The shear modulus and elastic constant C13 of crystals that contain aluminium

UPET 0.3.1 was used to compute the shear modulus and elastic constant C13 of 9 crystals that contain aluminium with PET-MAD-S 1.6. The table collects the results. Unlike the other values, the mean atomic mass is fixed by the formula alone.

| crystal | structure | shear modulus (GPa) | C13 (GPa) | mean atomic mass (u) |
|---|---|---|---|---|
| Sc2AlN3 | P4/mmm | 177 | 112 | 26 |
| Ti3Al2W3C4 | P-3m1 | 120 | 135 | 66 |
| ScAl5N6 | P3m1 | 89 | 105 | 22 |
| Zr2TiAl | P4/mmm | 31 | 87 | 64 |
| Al3GaIn4Sb4As4 | R3m | 26 | 28 | 87 |
| AlAuSn2 | P-3m1 | 23 | 53 | 115 |
| HgAl2Se4 | I-4 | 22 | 31 | 81 |
| Li2AlInS4 | I-4 | 21 | 38 | 35 |
| AlTlBi2 | P4/mmm | 8 | 30 | 162 |

- Crystals with a higher elastic constant C13 mostly have a higher shear modulus as well. The rule is not strict, though.
- Li2AlInS4 and Al3GaIn4Sb4As4 go against the trend. The elastic constant C13 is 38 GPa for Li2AlInS4 and 28 GPa for Al3GaIn4Sb4As4. But the shear modulus is 21 GPa for Li2AlInS4 and 26 GPa for Al3GaIn4Sb4As4, so it is lower for Li2AlInS4.
- Ti3Al2W3C4 has the highest elastic constant C13 in the table, at 135 GPa. Al3GaIn4Sb4As4 has the lowest, at 28 GPa.